**Crystals of space group I-4m2: density and volume per atom**

Calculations with PET-OMat-S in UPET provided the density and volume per atom of 9 crystals of space group I-4m2, which are summarized in the table below.

<table>
<tr><th>crystal</th><th>density (g/cm³)</th><th>volume per atom (Å³)</th></tr>
<tr><td>Ga3SbP2</td><td>4.585</td><td>23.72</td></tr>
<tr><td>BaCoNiAs2</td><td>6.646</td><td>20.23</td></tr>
<tr><td>BaFeCuAs2</td><td>6.387</td><td>21.14</td></tr>
<tr><td>SnPb</td><td>8.821</td><td>30.68</td></tr>
<tr><td>InP</td><td>4.575</td><td>26.46</td></tr>
<tr><td>ZrTiO4</td><td>4.276</td><td>13.14</td></tr>
<tr><td>MnN</td><td>5.745</td><td>9.96</td></tr>
<tr><td>Mg2HgSe2S</td><td>4.538</td><td>26.79</td></tr>
<tr><td>InSnO4</td><td>5.464</td><td>15.07</td></tr>
</table>

Comparing the volume per atom with the density across the table reveals no consistent pattern. For reference, the density equals the mean atomic mass over the volume per atom. If the mass is given in u and the volume in Å³, a factor of 1.6605 converts the result to g/cm³.